### Maximum atomic spin moments of crystals of three elements

Calculated maximum atomic spin moments are tabulated for 9 crystals of three elements. Calculations were done with r2SCAN in the unnamed plane-wave code. Relaxation of the structures was done earlier, with PBE, a different method. The mean atomic mass is not a calculated result. It follows from the formula.

```
crystal           max. spin moment of an atom (μB)  mean atomic mass (u)
TiNbO4 (P-42_1m)                              0.40                    34
Fe2PdPt5 (Fmmm)                               3.45                   149
Mn3CrTe4 (C2/m)                               4.29                    91
TiTaO4 (I4_1md)                               0.60                    49
Cr2SO9 (Cmmm)                                 0.78                    23
Fe2Ni5Cu (Pmmm)                               3.22                    59
Co5Ru3Si8 (Cm)                                0.58                    51
Na2FeO4 (Cmcm)                                1.30                    24
FeCu2Se3 (P-6m2)                              3.13                    70
```

A tendency is seen: as the mean atomic mass rises, the maximum atomic spin moment mostly rises with it. Against this trend, the maximum atomic spin moment of Co5Ru3Si8 (0.58 μB) is smaller than that of Na2FeO4 (1.30 μB), even though the mean atomic mass of Co5Ru3Si8 (51 u) is higher than that of Na2FeO4 (24 u). Mn3CrTe4 has the largest maximum atomic spin moment in the table, at 4.29 μB. TiNbO4 has the smallest, at 0.40 μB. Averaged over the 4 crystals that contain oxygen, the maximum atomic spin moment is 0.77 μB. Over the remaining crystals it is 2.93 μB.